## Reading a table of band gaps for crystals of two elements

We calculated the band gaps of 14 crystals of two elements with r2SCAN+rVV10, running the calculations in VASP 6.6.1. The table gathers the results. Before these calculations, the crystal structures had been relaxed with a different method, HSE06+D3. One column needs no calculation at all: the mean atomic mass comes straight from the formula.

| crystal | mean atomic mass (u) | band gap (eV) |
|---|---|---|
| CF4 (C2/c) | 17.60 | 10.22 |
| Se2C (Pa-3) | 56.65 | 2.93 |
| Se2C (Cmce) | 56.65 | 2.65 |
| Se2C (P4_2/mnm) | 56.65 | 2.55 |
| Se2C (Pbcn) | 56.65 | 2.53 |
| SnS2 (P2_1/c) | 60.94 | 2.37 |
| HgS (P3_221) | 116.33 | 1.92 |
| HgO (Pnma) | 108.29 | 1.61 |
| AuCl3 (P2_1/c) | 75.83 | 1.57 |
| Sb2S3 (Pnma) | 67.94 | 1.47 |
| WSe2 (P6_3/mmc) | 113.93 | 1.13 |
| Sb2Se3 (Pnma) | 96.09 | 1.11 |
| SnSe2 (CdI2 type) | 92.22 | 1.00 |
| HfSe2 (R-3m) | 112.14 | 0.71 |

Scanning the band gap column, you will find the largest value for CF4, at 10.22 eV, and the smallest for HfSe2, at 0.71 eV. There is a tendency here, though not a strict law. A higher mean atomic mass generally goes with a smaller band gap.

Not every pair follows this rule. HgS has a higher mean atomic mass than SnSe2 (116.33 u against 92.22 u), yet its band gap is larger: 1.92 eV against 1.00 eV. A mean band gap of 4.18 eV for the 5 crystals that contain carbon stands against 1.43 eV for all the others.